### Calculated density, minimum direct gap and lattice parameter a of crystals of space group I4/mmm

Below, 8 crystals of space group I4/mmm are listed together with their density, minimum direct gap and lattice parameter a, which were obtained from AM05 calculations in Quantum ESPRESSO.

| crystal | density (g/cm³) | minimum direct gap (eV) | a (Å) |
|---|---|---|---|
| CaC2 | 2.27 | 2.183 | 3.8442 |
| Sc2SeO2 | 4.60 | 2.013 | 3.5909 |
| CaCu2S2 | 4.78 | 0.967 | 3.6244 |
| Y2MgO4 | 5.32 | 3.148 | 3.7662 |
| SrCu2S2 | 5.40 | 0.993 | 3.7365 |
| BaCu2S2 | 5.94 | 0.356 | 3.8467 |
| La2MgO4 | 6.47 | 2.589 | 3.8861 |
| Bi2SeO2 | 9.59 | 1.420 | 3.8786 |

The lattice parameter a ranges from 3.5909 Å for Sc2SeO2 to 3.8861 Å for La2MgO4. A tendency is seen for the lattice parameter a to rise with the density: a higher density mostly goes with a larger lattice parameter a. This tendency is not followed by CaCu2S2 and CaC2. Although CaCu2S2 has the higher density (4.78 g/cm³, compared with 2.27 g/cm³ for CaC2), its lattice parameter a of 3.6244 Å is smaller than the 3.8442 Å of CaC2. The lattice parameter a is seen to rise at every step of the series CaCu2S2 3.6244 Å, SrCu2S2 3.7365 Å, BaCu2S2 3.8467 Å, in which a single element is replaced by the next one down its group.